For 16 films that contain phosphorus, the surface energy and mean nearest-neighbour distance were calculated with SevenNet-l3i5+D3(BJ) in SevenNet. The results follow.

```
crystal             crystal structure    film  surface energy (J/m²)  mean nearest-neighbour distance (Å)
AlGa3As2P2(010)                    Cm   7.9 Å                   0.96                               2.3605
GaInAsP(11-20)                    R3m   6.2 Å                   0.82                               2.4242
AlIn2AsP2(010)                     Cm   8.2 Å                   0.84                               2.4346
Al2In3As3P2(11-20)                R3m   6.2 Å                   0.82                               2.4716
SrCd2P2(0001)                   P-3m1  22.0 Å                   0.70                               2.7087
AlP(110)                  zinc blende   9.7 Å                   1.14                               2.3374
Os2P2NCl(010)                      Pc  16.8 Å                   0.28                               2.0514
Al2GaP3(010)                       Cc  11.7 Å                   1.08                               2.3346
AlGaBP3(010)                     Imm2   5.4 Å                   1.23                               2.1293
ZnP2O6(001)                      C2/c   9.5 Å                   1.15                               1.5737
Ba2PCl(11-20)                    R-3m   4.6 Å                   0.55                               3.0408
LiBeP(100)                     P4/nmm   7.2 Å                   1.16                               2.2452
GaAlP2(11-20)                     R3m   7.8 Å                   1.09                               2.3299
In3As2P(100)                       C2  12.6 Å                   0.72                               2.5907
NaZnP(100)                     P4/nmm   6.0 Å                   0.73                               2.5658
AlInAsP(010)                       Cc   8.2 Å                   0.87                               2.4250
```

At the two ends of the range in surface energy stand AlGaBP3(010), with 1.23 J/m², and Os2P2NCl(010), with 0.28 J/m². Where the mean nearest-neighbour distance is larger, the surface energy is mostly lower. AlInAsP(010) and Os2P2NCl(010) depart from this. AlInAsP(010) has the larger mean nearest-neighbour distance (2.4250 Å against 2.0514 Å), yet its surface energy is higher (0.87 J/m² against 0.28 J/m²).